The following data cover 18 crystals of space group Pm-3m. For each, the table gives the density, shear modulus and entropy at 298 K, calculated with PBEsol in VASP.

| crystal | density (g/cm³) | shear modulus (GPa) | entropy at 298 K (J/(K·mol of atoms)) |
|---|---|---|---|
| Rb4ICl3 | 3.0 | 7 | 53 |
| K4IBr3 | 2.9 | 7 | 50 |
| La3PbTe4 | 7.1 | 22 | 49 |
| CsK3Cl4 | 2.4 | 9 | 46 |
| La4BiSb3 | 6.9 | 30 | 44 |
| K3IO | 3.0 | 14 | 43 |
| SrCa3Te4 | 4.6 | 24 | 42 |
| CaPb3S4 | 6.6 | 33 | 41 |
| Sr3CaSe4 | 4.5 | 30 | 40 |
| La3PbS4 | 6.3 | 37 | 37 |
| SrPb3F8 | 7.1 | 26 | 34 |
| Ca3PbS4 | 4.0 | 37 | 32 |
| Sc3TlC | 6.4 | 88 | 28 |
| Sc4SbP3 | 4.1 | 57 | 27 |
| TiGa3N4 | 6.8 | 114 | 20 |
| CaMg3O4 | 3.5 | 106 | 18 |
| TiNb3H8 | 6.2 | 75 | 11 |
| LuTi3H8 | 5.9 | 40 | 11 |

As a rule, crystals with a higher entropy at 298 K have a lower shear modulus, though the tendency is not strict. One exception is CaPb3S4. Its entropy at 298 K is higher than that of SrPb3F8 (41 J/(K·mol of atoms) against 34 J/(K·mol of atoms)), yet its shear modulus is higher (33 GPa against 26 GPa). A mean entropy at 298 K of 14 J/(K·mol of atoms) is found for the 3 crystals that contain titanium, against 39 J/(K·mol of atoms) for all other crystals in the table.